**Crystals that contain nickel, calculated product of resistivity and mean free path and mean nearest-neighbour distance**

Each row gives product of resistivity and mean free path and mean nearest-neighbour distance for one of 6 crystals that contain nickel. The numbers were calculated with PBEsol, using VASP 6.6.1.

\begin{tabular}{lrrr}
\hline
crystal & structure & resistivity × mean free path (×10⁻¹⁶ Ω m²) & mean nearest-neighbour distance (Å) \\
\hline
NiCu2 & Cmcm & 10.6 & 2.46 \\
NiCu2 & I4/mmm & 6.8 & 2.47 \\
TiAl3Ni2 & P-3m1 & 11.6 & 2.49 \\
Ti2Ni & antifluorite & 7.1 & 2.50 \\
In2Ni3Cu & P-6m2 & 13.9 & 2.51 \\
Ta2CoNi & Pmmm & 6.1 & 2.66 \\
\hline
\end{tabular}

Knowing the product of resistivity and mean free path tells little about the mean nearest-neighbour distance here. Of all entries, Ta2CoNi has the largest mean nearest-neighbour distance, 2.66 Å. NiCu2 (Cmcm) has the smallest one, 2.46 Å.